**Density of states near the Fermi level and maximum atomic spin moment of point defects in crystals that contain platinum**

Below are the density of states near the Fermi level and maximum atomic spin moment of 6 point defects in crystals that contain platinum. None of these values is measured: each was calculated with LDA, using the unnamed plane-wave code.

```
crystal     crystal structure                            defect  DOS within 0.4 eV of the Fermi level (states/eV per atom)  max. spin moment of an atom (μB)
MnCoNi3Pt3              P-4m2  C interstitial, cell of 33 atoms                                                      1.270                             2.852
FeCo2Pt                  C2/m                          8.33% Ni                                                      1.182                             2.406
Fe3CoNiPt                P3m1      Ni vacancy, cell of 35 atoms                                                      1.037                             2.626
FeNiPt2                P4/mmm        Pd-doped, cell of 32 atoms                                                      1.028                             3.024
MnFeNiPt                 P4mm        Ag-doped, cell of 32 atoms                                                      0.997                             2.901
MnPt3              Cu3Au type        Al-doped, cell of 32 atoms                                                      0.787                             3.633
```

The maximum atomic spin moment ranges from 2.406 μB for FeCo2Pt with 8.33% Ni to 3.633 μB for Al-doped MnPt3. Crystals with a higher density of states near the Fermi level tend to have a smaller maximum atomic spin moment, although the trend is not perfect. The C interstitial in MnCoNi3Pt3 and FeCo2Pt with 8.33% Ni go against this tendency. The density of states near the Fermi level is higher for the C interstitial in MnCoNi3Pt3 (1.270 states/eV per atom) than for FeCo2Pt with 8.33% Ni (1.182 states/eV per atom), whereas the maximum atomic spin moment of the C interstitial in MnCoNi3Pt3, 2.852 μB, is larger than that of FeCo2Pt with 8.33% Ni, 2.406 μB. The 3 crystals that contain cobalt have a mean maximum atomic spin moment of 2.628 μB, compared with 3.186 μB for the others.